### Table of outward shift of the neighbours, maximum shift of a host atom and defect formation energy for point defects in crystals that contain niobium

Below are outward shift of the neighbours, maximum shift of a host atom and defect formation energy of 7 point defects in crystals that contain niobium. All values were calculated in MACE 0.3.16 with MACE-MPA-0.

\begin{tabular}{lrrrrr}
\hline
crystal & crystal structure & defect & mean outward shift of neighbours (Å) & max. shift of a host atom (Å) & defect formation energy (eV) \\
\hline
BaSrNb2O6 & Fm-3m & Nb vacancy, cell of 29 atoms & 0.15 & 0.488 & 2.4 \\
NbInSi2O8 & I-4m2 & Nb-on-Si antisite (site 1 of 2), cell of 36 atoms & 0.19 & 0.206 & 2.2 \\
TaNbN2 & P-6m2 & Nb vacancy, cell of 35 atoms & 0.06 & 0.133 & 2.2 \\
Ba3MgTaNbO9 & P3m1 & Ba vacancy (site 3 of 3), cell of 29 atoms & 0.04 & 0.107 & 7.7 \\
Ta7Nb9 & Pm-3m & Ta vacancy (site 3 of 3), cell of 31 atoms & -0.10 & 0.096 & 2.6 \\
NbAl10Mo & R-3 & Al-on-Mo antisite, cell of 48 atoms & 0.06 & 0.090 & 2.3 \\
NbWSe2S2 & – & Se-on-S antisite (next to 1 Nb and 2 W), sheet, cell of 36 atoms & 0.03 & 0.059 & 0.2 \\
\hline
\end{tabular}

The largest outward shift of the neighbours belongs to the Nb-on-Si antisite in NbInSi2O8, at 0.19 Å. The smallest outward shift of the neighbours belongs to the Ta vacancy in Ta7Nb9, at -0.10 Å. Maximum shift of a host atom and outward shift of the neighbours tend to rise together. Compared with the Al-on-Mo antisite in NbAl10Mo, the Ba vacancy in Ba3MgTaNbO9 has the larger maximum shift of a host atom (0.107 Å against 0.090 Å), yet its outward shift of the neighbours of 0.04 Å is smaller than the 0.06 Å of the Al-on-Mo antisite in NbAl10Mo. For the 3 crystals that contain oxygen, the outward shift of the neighbours averages 0.13 Å. The remaining crystals average 0.01 Å.